The elastic constant C12, longitudinal speed of sound and lattice parameter a of crystals of the Cu3Au type

The table below lists the elastic constant C12, longitudinal speed of sound and lattice parameter a of 16 crystals of the Cu3Au type, all calculated with SevenNet-l3i5 in SevenNet.

| crystal | C12 (GPa) | longitudinal speed of sound (km/s) | a (Å) |
|---|---|---|---|
| MnPt3 | 180 | 4.3 | 3.9341 |
| CaSn3 | 39 | 3.0 | 4.7785 |
| CoPd3 | 165 | 5.1 | 3.8733 |
| ZrCo3 | 162 | 5.3 | 3.7537 |
| ZrPt3 | 183 | 4.3 | 4.0550 |
| MnNi3 | 154 | 5.7 | 3.5610 |
| MnCu3 | 116 | 4.8 | 3.6905 |
| MnAu3 | 117 | 3.2 | 4.0684 |
| Ni3Pd | 159 | 5.3 | 3.6483 |
| Ni3Sn | 135 | 5.1 | 3.7255 |
| FeIr3 | 226 | 5.0 | 3.8087 |
| Cu3Pt | 145 | 4.5 | 3.7238 |
| Zn3Mo | 127 | 4.7 | 3.8913 |
| TiPt3 | 196 | 4.4 | 3.9513 |
| ScPd3 | 115 | 4.7 | 4.0149 |
| Al3Co | 101 | 6.6 | 3.7856 |

The longitudinal speed of sound and the lattice parameter a are broadly linked in an inverse way, in that crystals with a higher longitudinal speed of sound mostly show a smaller lattice parameter a. One exception is CoPd3. Its longitudinal speed of sound of 5.1 km/s is higher than the 4.5 km/s of Cu3Pt, but its lattice parameter a, at 3.8733 Å, is larger than that of Cu3Pt, at 3.7238 Å. Likewise, when Al3Co is compared with MnCu3, the longitudinal speed of sound is higher for Al3Co (6.6 km/s, against 4.8 km/s for MnCu3), but the lattice parameter a of Al3Co is larger than that of MnCu3, with 3.7856 Å against 3.6905 Å. No crystal here exceeds CaSn3 in lattice parameter a, which reaches 4.7785 Å, and none falls below MnNi3, at 3.5610 Å.